For 9 crystals that contain sulfur I calculated the effective electron mass, band gap and effective hole mass with AM05, running the calculations in VASP 6.6.1. The table lists the results. The geometries were relaxed with r2SCAN in a separate step before I ran these calculations. The mean atomic mass follows from the chemical formula alone, so it is not a computed result.

```
crystal	electron mass (mₑ)	mean atomic mass (u)	band gap (eV)	hole mass (mₑ)
Sr2Au2SeSF2 (P4mm)	0.197	90	0.331	0.4
Pb4TeSO10 (Cm)	0.536	72	1.655	1.8
In2HgS4 (I-4)	0.165	80	1.182	0.4
Au3PS3 (R3c)	0.440	103	1.679	1.2
AlInCdTe2S2 (C2)	0.181	82	1.147	0.4
Cd8Te6SeS (Pmm2)	0.055	111	0.476	0.1
Ag3PS3 (R3c)	0.449	64	1.196	0.6
Cu3PS3 (R3c)	0.475	45	1.163	0.6
ScAlCdTe2S2 (C2)	0.863	72	1.662	0.8
```

Of all the crystals here, ScAlCdTe2S2 has the largest effective electron mass (0.863 mₑ) and Cd8Te6SeS the smallest effective electron mass (0.055 mₑ). I see a tendency for crystals with a larger effective hole mass to have a larger effective electron mass too, with some exceptions. Against this tendency, the effective electron mass of Au3PS3 (0.440 mₑ) is smaller than that of Cu3PS3 (0.475 mₑ), although Au3PS3 has a larger effective hole mass (1.2 mₑ against 0.6 mₑ). Replacing one element by the next one down its group lowers the effective electron mass each time: Cu3PS3 0.475 mₑ, Ag3PS3 0.449 mₑ, Au3PS3 0.440 mₑ.